For 12 crystals that contain tin, the table gives the minimum direct gaps as calculated with HSE06@PBE in GPAW 26.7.0. Prior to these calculations, the structures were relaxed with PBEsol. Mean atomic masses are taken from the formulas, not from the calculations.

```
crystal                    minimum direct gap (eV)  mean atomic mass (u)
SrSnF4 (R-3m)                                 5.08                 47.05
SnSiO4 (P6_3)                                 4.99                 35.13
SrSnO3 (R-3)                                  4.82                 50.87
KGaSnO4 (P6_3)                                4.09                 41.65
SnSiO4 (P-3m1)                                3.69                 35.13
ZrSn3C4 (P-43m)                               3.08                 61.92
Cd2Sn3O8 (C2/m)                               2.76                 54.53
Cs2BaSnBr5Cl (Amm2)                           2.56                 95.68
SiSn3C4 (P-43m)                               2.41                 54.03
K2Sn2O3 (I2_13)                               1.82                 51.94
PtSnS4 (Imma)                                 1.81                 73.67
CsSnI3 (cubic perovskite)                     0.62                126.46
```

The minimum direct gap ranges from 0.62 eV for CsSnI3 to 5.08 eV for SrSnF4. In general, the mean atomic mass is lower for crystals whose minimum direct gap is larger. ZrSn3C4 runs against this tendency: its minimum direct gap is larger than that of K2Sn2O3 (3.08 eV vs. 1.82 eV), but its mean atomic mass is higher (61.92 u vs. 51.94 u).